## Table of Fermi velocity and density of states near the Fermi level for crystals with the hcp structure

The table lists the Fermi velocity and density of states near the Fermi level of 8 crystals with the hcp structure, calculated with PBEsol in PySCF.

| crystal | mean Fermi velocity (×10⁵ m/s) | DOS within 0.2 eV of the Fermi level (states/eV per atom) |
|---|---|---|
| Al | 15.2 | 0.40 |
| Bi | 12.7 | 0.60 |
| Pb | 12.3 | 0.53 |
| Ce | 3.4 | 1.57 |
| Zr | 3.0 | 1.00 |
| Ti | 2.8 | 1.06 |
| Sc | 2.5 | 1.89 |
| Ni | 2.0 | 1.96 |

Crystals with a higher Fermi velocity tend to have a lower density of states near the Fermi level. Against this tendency, the density of states near the Fermi level of Bi (0.60 states/eV per atom) is higher than that of Pb (0.53 states/eV per atom), even though the Fermi velocity of Bi (12.7 ×10⁵ m/s) is higher than that of Pb (12.3 ×10⁵ m/s). At the upper end of the range of density of states near the Fermi level lies Ni with 1.96 states/eV per atom. At the lower end lies Al with 0.40 states/eV per atom.